Gap between filled and empty levels and maximum atomic spin moment of point defects in crystals that contain oxygen

Below are 12 point defects in crystals that contain oxygen with their gap between filled and empty levels and maximum atomic spin moment, each calculated with PBE using GPAW 26.7.0. Before these calculations, each structure was relaxed with r2SCAN.

```
crystal    crystal structure                                      defect  gap between filled and empty levels (eV)  max. spin moment of an atom (μB)
Zr3HfO8                 Amm2                  Nb-doped, cell of 24 atoms                                     0.000                              0.71
Rb3TaO8                I-42m  Rb vacancy (8-fold site), cell of 23 atoms                                     0.000                              0.07
MgSiO3                   R3c                Si vacancy, cell of 39 atoms                                     0.000                              0.33
Mg4SiSnO8              F-43m                                     12.5% P                                     0.000                              0.26
ZrHfGe2O8                I-4                  In-doped, cell of 24 atoms                                     0.000                              0.07
BaSnO3      cubic perovskite                                      25% Au                                     0.309                              0.45
ZrO2                  Pca2_1                                     12.5% N                                     0.726                              0.27
Hf2SiGeO8                I-4                  Ta-doped, cell of 24 atoms                                     0.749                              0.71
AlHO2                   Pa-3                   P-doped, cell of 32 atoms                                     0.815                              0.29
NaNO3                   R-3c                                     8.33% F                                     0.838                              0.19
SiO2                  P3_221                   N-doped, cell of 27 atoms                                     0.868                              0.29
HfGe3O8                 Cmmm                                     12.5% N                                     1.122                              0.33
```

Maximum atomic spin moment and gap between filled and empty levels show no clear relation in this table.